Calculated values of longitudinal speed of sound, density of states near the Fermi level, elastic constant C12 and elastic constant C13 for crystals of space group I4/mmm

The longitudinal speed of sound, density of states near the Fermi level, elastic constant C12 and elastic constant C13 shown in the table for 14 crystals of space group I4/mmm are not measured but computed, using PBEsol as implemented in GPAW.

```json
[
  {"crystal": "WMo2", "longitudinal speed of sound (km/s)": 5.95, "DOS within 0.2 eV of the Fermi level (states/eV per atom)": 0.567, "C12 (GPa)": 186.3, "C13 (GPa)": 185},
  {"crystal": "Li3Ag", "longitudinal speed of sound (km/s)": 3.65, "DOS within 0.2 eV of the Fermi level (states/eV per atom)": 0.365, "C12 (GPa)": 20.2, "C13 (GPa)": 27},
  {"crystal": "HfH2", "longitudinal speed of sound (km/s)": 4.16, "DOS within 0.2 eV of the Fermi level (states/eV per atom)": 0.169, "C12 (GPa)": 115.2, "C13 (GPa)": 128},
  {"crystal": "TaRe2", "longitudinal speed of sound (km/s)": 5.14, "DOS within 0.2 eV of the Fermi level (states/eV per atom)": 0.673, "C12 (GPa)": 246.2, "C13 (GPa)": 235},
  {"crystal": "TaSi2", "longitudinal speed of sound (km/s)": 6.55, "DOS within 0.2 eV of the Fermi level (states/eV per atom)": 0.281, "C12 (GPa)": 151.6, "C13 (GPa)": 109},
  {"crystal": "Zr2VN3", "longitudinal speed of sound (km/s)": 7.96, "DOS within 0.2 eV of the Fermi level (states/eV per atom)": 0.544, "C12 (GPa)": 203.0, "C13 (GPa)": 107},
  {"crystal": "V2Ga", "longitudinal speed of sound (km/s)": 6.49, "DOS within 0.2 eV of the Fermi level (states/eV per atom)": 0.916, "C12 (GPa)": 159.7, "C13 (GPa)": 115},
  {"crystal": "BaPd2P2", "longitudinal speed of sound (km/s)": 4.87, "DOS within 0.2 eV of the Fermi level (states/eV per atom)": 0.398, "C12 (GPa)": 78.9, "C13 (GPa)": 79},
  {"crystal": "Zr2HfN3", "longitudinal speed of sound (km/s)": 7.22, "DOS within 0.2 eV of the Fermi level (states/eV per atom)": 0.308, "C12 (GPa)": 230.8, "C13 (GPa)": 110},
  {"crystal": "V2Al", "longitudinal speed of sound (km/s)": 7.51, "DOS within 0.2 eV of the Fermi level (states/eV per atom)": 0.915, "C12 (GPa)": 137.3, "C13 (GPa)": 102},
  {"crystal": "V2In", "longitudinal speed of sound (km/s)": 5.90, "DOS within 0.2 eV of the Fermi level (states/eV per atom)": 0.732, "C12 (GPa)": 121.1, "C13 (GPa)": 95},
  {"crystal": "CuAgSn", "longitudinal speed of sound (km/s)": 3.59, "DOS within 0.2 eV of the Fermi level (states/eV per atom)": 0.320, "C12 (GPa)": 54.5, "C13 (GPa)": 78},
  {"crystal": "Ti3VC4", "longitudinal speed of sound (km/s)": 10.28, "DOS within 0.2 eV of the Fermi level (states/eV per atom)": 0.318, "C12 (GPa)": 126.5, "C13 (GPa)": 128},
  {"crystal": "Si", "longitudinal speed of sound (km/s)": 8.13, "DOS within 0.2 eV of the Fermi level (states/eV per atom)": 0.402, "C12 (GPa)": 60.0, "C13 (GPa)": 47}
]
```

- Crystals with a higher elastic constant C13 tend to have a higher elastic constant C12 as well, although this is a tendency rather than a strict rule.
- Compare HfH2 with Zr2VN3: HfH2 has the higher elastic constant C13, 128 GPa against 107 GPa, while its elastic constant C12 of 115.2 GPa is lower than the 203.0 GPa of Zr2VN3.
- Going down a group for one element, as in V2Al 137.3 GPa, V2Ga 159.7 GPa, V2In 121.1 GPa, does not produce a steady trend in the elastic constant C12.